The table below gives the Fermi velocity and volume per atom of 13 crystals that contain tin, calculated with OFR2 in VASP.

| crystal | structure | mean Fermi velocity (×10⁵ m/s) | volume per atom (Å³) |
|---|---|---|---|
| AuSn | CsCl type | 12.4 | 21.258 |
| TiPd2Sn | Heusler | 3.6 | 16.299 |
| LuPd2Sn | Heusler | 5.8 | 18.194 |
| MnPd2Sn | Heusler | 7.2 | 15.928 |
| MnAg2Sn | Heusler | 7.9 | 17.893 |
| InNiSn | half-Heusler | 9.5 | 19.269 |
| AuSn | R-3m | 13.5 | 22.385 |
| Cu3Sn | I4/mmm | 9.9 | 13.819 |
| V2Sn | I4/mmm | 3.2 | 15.461 |
| InAuSn | half-Heusler | 10.7 | 23.897 |
| Ni3Sn | Cu3Au type | 1.5 | 12.447 |
| MnPt2Sn | Heusler | 7.2 | 16.198 |
| AuSn | NiAs type | 11.4 | 22.571 |

Crystals with a larger volume per atom tend, on the whole, to have a higher Fermi velocity as well. For LuPd2Sn and Cu3Sn the tendency is reversed. The volume per atom is 18.194 Å³ for LuPd2Sn and 13.819 Å³ for Cu3Sn, while the Fermi velocity is 5.8 ×10⁵ m/s and 9.9 ×10⁵ m/s, so that the Fermi velocity of LuPd2Sn is lower despite its larger volume per atom.

The 4 crystals that contain gold have a mean volume per atom of 22.528 Å³, the others one of 16.168 Å³. In the table, InAuSn has the largest volume per atom and Ni3Sn the smallest volume per atom, with values of 23.897 Å³ and 12.447 Å³ respectively.